We look at 17 point defects in crystals that contain boron in this table. The distance to the site's neighbours and change in volume per atom were calculated with PET-OMat-S, using UPET.

```
crystal      crystal structure                      defect  mean distance to neighbours (Å)  change in volume (%)
YB6                      Pm-3m   C-doped, cell of 28 atoms                           1.6496                  -0.8
AlBPN                     Pmm2                       25% C                           1.6816                   0.8
B6AsP5                      Cm   C-doped, cell of 36 atoms                           1.7142                  -2.5
BN                 zinc blende   F-doped, cell of 32 atoms                           1.8306                   0.9
B6P                       R-3m  Se-doped, cell of 28 atoms                           1.9922                   1.8
B7P2N5                     R3m                    14.3% Si                           2.0085                   7.4
CaPtB2O6                   R-3  Ga-doped, cell of 40 atoms                           2.0222                  -0.5
HfB2                    P6/mmm  Cl-doped, cell of 24 atoms                           2.1427                   4.4
RuReB4                   P-6m2  Mn-doped, cell of 24 atoms                           2.1752                  -1.4
Al4B4Sb5As3               P3m1  Si-doped, cell of 48 atoms                           2.2078                  -0.4
SiB3                      Imma  Hg-doped, cell of 64 atoms                           2.2620                   3.1
Fe2Ni2B3                  C2/c                     8.33% P                           2.2643                   2.5
Re7B3                   P6_3mc                     7.14% W                           2.2751                   0.4
Zr2BC                     R-3m  Ta-doped, cell of 28 atoms                           2.3229                  -1.5
GaBP2                      R3m  Mg-doped, cell of 28 atoms                           2.3806                   0.5
InBP2                     P3m1  Cd-doped, cell of 36 atoms                           2.4992                  -1.1
Mo3B2                   P4/mbm  Cr-doped, cell of 30 atoms                           2.5871                  -1.2
```

Sort the crystals by the change in volume per atom, and the distance to the site's neighbours shows no clear pattern. Among the crystals that contain nitrogen, 3 in all, the mean change in volume per atom is 3.0 %. Among the others it is 0.2 %.